# Point defects in crystals that contain gallium, with calculated maximum gap near the Fermi level and change in volume per atom

The table lists maximum gap near the Fermi level and change in volume per atom for 9 point defects in crystals that contain gallium. All values were calculated with PBEsol in VASP 6.6.1.

```
crystal    crystal structure                                                                defect  max. gap near the Fermi level (eV)  change in volume (%)
GaB2N3                  Imm2                                             O-doped, cell of 30 atoms                                 2.4                  1.21
AlGaCu2O4              P-3m1  Sn-doped, −1.2% biaxial strain in the (0001) plane, cell of 32 atoms                                 0.9                  2.09
GaInN2                  P3m1                                                               5.56% O                                 0.2                  0.56
Ga2InP3                 Imm2                       6.67% Si, −1% biaxial strain in the (001) plane                                 1.1                  0.57
GaAlN2                  P3m1                                            Ge-doped, cell of 48 atoms                                 2.2                  1.06
Al2Ga3As5                R3m                                            Si-doped, cell of 30 atoms                                 0.5                 -0.26
GaInAsP                   Cm                                                              16.7% Se                                 0.2                  1.44
GaN                 wurtzite                                                              12.5% Si                                 2.0                 -0.29
Ga2AsP                 P-4m2                                                               12.5% N                                 0.5                 -3.28
```

The mean maximum gap near the Fermi level is 0.4 eV over the 3 crystals that contain arsenic. Over the others it is 1.5 eV. Maximum gap near the Fermi level says little about change in volume per atom in this set. No clear pattern shows.